Elastic constant C33 and mean nearest-neighbour distance of crystals of space group P3m1

Each row holds one of 6 crystals of space group P3m1, with its elastic constant C33 and mean nearest-neighbour distance as calculated by SevenNet-0 in SevenNet.

| crystal | C33 (GPa) | mean nearest-neighbour distance (Å) |
|---|---|---|
| In2CuAg | 74 | 2.78 |
| InCoNi | 201 | 2.56 |
| ZrNb2Mn8Al | 228 | 2.51 |
| ZrWC | 392 | 2.20 |
| Ta2WCN2 | 546 | 2.21 |
| NbMo2CN2 | 647 | 2.17 |

Crystals with a higher elastic constant C33 mostly have a smaller mean nearest-neighbour distance. Ta2WCN2 breaks the pattern relative to ZrWC. Its elastic constant C33 is higher (546 GPa against 392 GPa), while its mean nearest-neighbour distance is larger (2.21 Å against 2.20 Å). NbMo2CN2 shows the smallest mean nearest-neighbour distance (2.17 Å), while In2CuAg shows the largest (2.78 Å). Some of these crystals exist only on paper, and the calculations do not show whether all of them can be made.